The mean nearest-neighbour distance and effective electron mass of 14 crystals of space group Pmm2 were computed in VASP 6.6.1 at the PBE level and are listed here. Not all of these crystals are necessarily makeable, and calculations like these cannot tell. Some exist only on paper.

| crystal | mean nearest-neighbour distance (Å) | electron mass (mₑ) |
|---|---|---|
| SiGe3Sn4O16 | 1.9037 | 0.20 |
| Ba2TiSnO6 | 2.1547 | 0.35 |
| YSc3In2N6 | 2.2824 | 0.39 |
| RbLuTeSe | 2.9248 | 0.40 |
| KLuTeSe | 2.8899 | 0.41 |
| CsLuTeSe | 2.9651 | 0.42 |
| Hf3SnO8 | 2.0475 | 0.45 |
| Mg2ScTaO6 | 1.9274 | 0.48 |
| LiHf2AlO6 | 1.9757 | 0.49 |
| BaZr2PbO6 | 2.2015 | 0.69 |
| W3SeO12 | 1.7895 | 0.70 |
| Hf2PdPtSiGe | 2.6357 | 0.72 |
| Zr3HfO8 | 2.0740 | 0.85 |
| Sr2HfTiO6 | 2.1033 | 2.17 |

Across the table, the mean nearest-neighbour distance says little about the effective electron mass.